# Crystals that contain zinc and their calculated mean nearest-neighbour distance, density and formation energy

Using UPET at the PET-OMat-S level, the mean nearest-neighbour distance, density and formation energy were computed for 17 crystals that contain zinc, and the table below reports them. The mean atomic mass is not a calculated result. It follows directly from the chemical formula.

```
crystal,structure,mean atomic mass (u),mean nearest-neighbour distance (Å),density (g/cm³),formation energy (eV/atom)
Mg3ZnS4,P-43m,33,2.412,2.473,-1.26
MgZn3S4,P3m1,44,2.368,3.461,-0.96
CaZnTe2,R-3m,90,2.998,5.258,-0.83
Zn6Cd2Se3S5,P3m1,63,2.417,4.603,-0.71
Zn6Te2SeS3,P3m1,69,2.431,4.782,-0.62
MgZn3Sn2Se3S3,P31m,66,2.506,4.185,-0.60
Mg2ZnHgTe4,Cm,103,2.759,5.063,-0.58
ZnS,rock salt,49,2.555,4.852,-0.50
Zn2CdTe3,Cm,104,2.708,5.458,-0.46
Ca2MgZnPd,Imm2,55,2.869,3.773,-0.45
Mg2ZnPd,Heusler,55,2.797,5.434,-0.42
MgZnC2N4,I2_12_12_1,21,1.432,2.522,-0.39
Zn3Ga2Pt3,Pmm2,115,2.659,12.498,-0.37
Li6Zn2Ir6GeSn,Fmm2,95,2.588,11.211,-0.26
Zn4Ni5Sn,P4/mmm,67,2.534,8.729,-0.19
Zn3Al,Cu3Au type,56,2.795,5.997,0.02
Zn2Sn2C3,R3m,58,2.131,6.456,0.85
```

Of the crystals in the table, Zn2Sn2C3 has the highest formation energy, at 0.85 eV/atom, and Mg3ZnS4 the lowest formation energy, at -1.26 eV/atom. The two properties tend to move together: where the formation energy is higher, the density is usually higher too. Not every pair fits the tendency. The formation energy of MgZnC2N4 (-0.39 eV/atom) is higher than that of CaZnTe2 (-0.83 eV/atom), but the density of MgZnC2N4, 2.522 g/cm³, is lower than the 5.258 g/cm³ found for CaZnTe2.